### A table of density, band gap, volume per atom and effective electron mass for crystals that contain iodine

This table gathers calculated values of density, band gap, volume per atom and effective electron mass for 13 crystals that contain iodine. The calculations used PBEsol and were run in the unnamed plane-wave code.

\begin{tabular}{lrrrrr}
\hline
crystal & structure & density (g/cm³) & band gap (eV) & volume per atom (Å³) & electron mass (mₑ) \\
\hline
KNaBi8I2O12 & Immm & 6.00 & 1.972 & 25.1 & 0.33 \\
Cs6RbKI4Br4 & C2/m & 3.75 & 3.800 & 48.3 & 0.36 \\
Sn2P2IBr & Cm & 4.89 & 0.350 & 28.6 & 0.34 \\
SnPI & Cm & 5.05 & 0.408 & 30.3 & 0.23 \\
Sn4P4IBr3 & P1 & 4.73 & 0.352 & 28.2 & 0.33 \\
Cs2LiSbI6 & Fm-3m & 4.69 & 1.657 & 40.9 & 0.33 \\
Cs2Pb2I3Br3 & Cmmm & 4.81 & 1.299 & 44.9 & 0.16 \\
Cs2PtI4 & P4/mmm & 4.73 & 1.453 & 48.6 & 0.64 \\
Cd2As3I & C2/c & 6.09 & 0.754 & 26.2 & 0.25 \\
I2O5 & P2\_1/c & 5.25 & 2.656 & 15.1 & 0.77 \\
Ag10P2S8I3Cl & Cm & 5.66 & 0.974 & 22.2 & 0.18 \\
CsK3I2Cl2 & I4/mmm & 2.94 & 4.241 & 40.5 & 0.37 \\
K3I2Cl & P-3m1 & 2.93 & 3.783 & 38.4 & 0.36 \\
\hline
\end{tabular}

Crystals with a larger volume per atom tend to have a lower density. An exception appears for Cs2PtI4 and K3I2Cl, where Cs2PtI4 has the larger volume per atom (48.6 Å³ against 38.4 Å³) but a higher density (4.73 g/cm³ against 2.93 g/cm³). Comparing Cs2PtI4 and K3I2Cl, the larger volume per atom of Cs2PtI4 is more than offset by its heavier atoms: the mean atomic mass is 138.36 u against 67.76 u. This is why Cs2PtI4 is denser. The 5 crystals that contain caesium have a mean volume per atom of 44.6 Å³, compared with 26.8 Å³ for the rest. Cs2PtI4 shows the largest volume per atom in the table, at 48.6 Å³, while I2O5 shows the smallest, at 15.1 Å³. For Cs2LiSbI6 and CsK3I2Cl2, the volume per atom is almost the same (40.9 Å³ and 40.5 Å³), while the density differs markedly (4.69 g/cm³ and 2.94 g/cm³).

Not all of these crystals are known to be makeable, since calculations of this kind cannot show that, and some exist only on paper.